### Crystals of space group P3m1 compared by band gap and formation energy

We calculate the band gap and formation energy of 8 crystals of space group P3m1. We use r2SCAN+rVV10 and run the calculations in the unnamed code. The table below shows the results.

| crystal | band gap (eV) | formation energy (eV/atom) |
|---|---|---|
| Ga5SbTe7Se2 | 0.0 | −0.24 |
| Sc4In2Sb3N3 | 0.0 | −0.72 |
| WSnSe4 | 0.0 | −0.29 |
| Si2GeC3 | 0.0 | 0.50 |
| Si6GeC5 | 0.0 | −0.10 |
| In4TeSe2S | 0.7 | −0.60 |
| Ga4TeSe2S | 1.1 | −0.61 |
| Al4TeSe2S | 1.1 | −0.74 |

Si2GeC3 has the highest formation energy in the table, at 0.50 eV/atom. Al4TeSe2S has the lowest, at −0.74 eV/atom. The table shows a trend. The formation energy is usually lower in crystals whose band gap is larger. An exception is In4TeSe2S against Sc4In2Sb3N3. Its band gap is larger (0.7 eV against 0.0 eV), yet its formation energy is higher (−0.60 eV/atom against −0.72 eV/atom). Group the crystals. Those that contain sulfur (3 of them) average −0.65 eV/atom in formation energy. The remaining ones average −0.17 eV/atom. Replace one element by the next one down its group: Al4TeSe2S −0.74 eV/atom, Ga4TeSe2S −0.61 eV/atom, In4TeSe2S −0.60 eV/atom. The formation energy increases at each step.